# Comparing density of states near the Fermi level, degree of spin polarisation near the Fermi level, Fermi velocity and net spin moment per atom across crystals of two elements

Below are 10 crystals of two elements. Their density of states near the Fermi level, degree of spin polarisation near the Fermi level, Fermi velocity and net spin moment per atom come from calculations with PBE in Quantum ESPRESSO 7.5. The relaxation of the structures was done beforehand, with PBEsol.

```
crystal   structure  DOS within 0.2 eV of the Fermi level (states/eV per atom)  degree of spin polarisation (%)  mean Fermi velocity (×10⁵ m/s)  net moment per atom (μB)
Al3Co          R-3m                                                      0.479                               22                           5.164                       0.1
CoAg           P3m1                                                      0.548                               47                           4.906                       0.8
Co2Cu     CdI2 type                                                      0.681                               53                           4.032                       1.1
CoRh        WC type                                                      1.072                               17                           3.674                       1.2
Fe3Co        P4/mmm                                                      0.563                               10                           3.634                       2.3
Mn3Pd    Cu3Au type                                                      1.246                               17                           3.166                       0.4
MnFe2          Fmmm                                                      1.145                               46                           3.019                       1.7
Co3Cu        I4/mmm                                                      1.219                               74                           2.599                       1.3
CrP        P6_3/mmc                                                      0.991                               31                           2.260                       0.8
CoO        P4_2/mmc                                                      1.079                               63                           1.659                       0.2
```

Of all the crystals, Al3Co has the highest Fermi velocity (5.164 ×10⁵ m/s). CoO has the lowest Fermi velocity (1.659 ×10⁵ m/s). In most cases, a higher Fermi velocity goes with a lower density of states near the Fermi level. There may be exceptions. An exception is Mn3Pd. Its Fermi velocity is higher than that of CrP, at 3.166 ×10⁵ m/s against 2.260 ×10⁵ m/s. Its density of states near the Fermi level is higher, though, at 1.246 states/eV per atom against 0.991 states/eV per atom. One more exception is Co3Cu compared with CoO. Its Fermi velocity is higher, 2.599 ×10⁵ m/s against 1.659 ×10⁵ m/s. Its density of states near the Fermi level is higher, 1.219 states/eV per atom against 1.079 states/eV per atom.